**Screening of crystals that contain nickel: Fermi velocity, mean nearest-neighbour distance and density**

Calculations with r2SCAN in the unnamed code provided the Fermi velocity, mean nearest-neighbour distance and density of 14 crystals that contain nickel, which are presented in the following table.

| crystal | mean Fermi velocity (×10⁵ m/s) | mean nearest-neighbour distance (Å) | density (g/cm³) |
|---|---|---|---|
| NiRh2 (Immm) | 2.80 | 2.581 | 11.52 |
| Ni2PdSn (Heusler) | 6.18 | 2.614 | 10.35 |
| NiAg (R-3m) | 3.96 | 2.687 | 9.94 |
| Ni2CuSn (Heusler) | 6.56 | 2.562 | 9.61 |
| NiCu2Sn (F-43m) | 9.07 | 2.595 | 9.40 |
| NiCu3 (P4/mmm) | 5.44 | 2.489 | 9.30 |
| ZnNi (CsCl type) | 4.78 | 2.467 | 8.91 |
| LaNi (Cmcm) | 4.03 | 2.830 | 7.22 |
| ZrTiNi2 (Heusler) | 3.32 | 2.682 | 7.17 |
| NiP (Cmcm) | 6.93 | 2.267 | 6.14 |
| NiSi (rock salt) | 8.36 | 2.353 | 5.53 |
| NiCl (rock salt) | 3.03 | 2.474 | 5.16 |
| CoNiS2 (R-3m) | 2.26 | 2.150 | 4.90 |
| NiSi (P6_3/mmc) | 7.54 | 2.229 | 4.78 |

For most pairs of crystals in the table, the one with the larger mean nearest-neighbour distance also has the higher density. One departure from the trend concerns LaNi and NiRh2. With 2.830 Å against 2.581 Å, LaNi has the larger mean nearest-neighbour distance, but its density (7.22 g/cm³) is lower than that of NiRh2 (11.52 g/cm³). The mean nearest-neighbour distance ranges from 2.150 Å for CoNiS2 to 2.830 Å for LaNi.